The table below lists the density and bulk modulus of 6 crystals of space group Pmma, calculated with PBE in GPAW 26.7.0. The mean atomic mass follows from the formula of each crystal, so it is not a calculated result.

```
crystal	mean atomic mass (u)	density (g/cm³)	bulk modulus (GPa)
S	32	2.3	16.87
SiGe	50	3.8	74.82
SiSn	73	4.4	54.29
GeSn	96	5.3	45.22
Te	128	6.5	32.17
PtRe	191	21.0	316.23
```

In this table, the mean atomic mass follows the density without a single exception: both give the same ranking of the crystals. Of all crystals in the table, PtRe has the highest density (21.0 g/cm³), and S has the lowest density (2.3 g/cm³).